Calculations with LDA in VASP 6.6.1 yield the band gap and electron affinity of the 9 films that contain strontium in the table. The crystal structures had been relaxed beforehand with HSE06.

```
crystal            crystal structure    film  band gap (eV)  electron affinity (eV)
Sr2ZnCu2S2O2(100)             I4/mmm   6.0 Å            0.2                    3.89
Sr2MgSb2(110)                 Cmc2_1   9.2 Å            0.7                    2.61
SrS3(100)                       Aea2  13.5 Å            1.0                    3.61
SrMg2As2(10-11)                P-3m1  16.9 Å            1.3                    2.72
SrW2O6(010)                     C2/m  13.2 Å            1.4                    4.91
SrAlGaSe4(100)                P4/nbm  15.3 Å            1.9                    4.33
Sr5TeSe4(001)                   I4/m  12.6 Å            2.0                    2.76
SrO2(100)                       Cmcm  12.9 Å            2.4                    1.94
SrTa2O6(11-20)                 P-31m  10.6 Å            4.2                    3.72
```

No evident pattern links the band gap to the electron affinity among these crystals. In the table, the largest band gap belongs to SrTa2O6(11-20) (4.2 eV) and the smallest band gap to Sr2ZnCu2S2O2(100) (0.2 eV).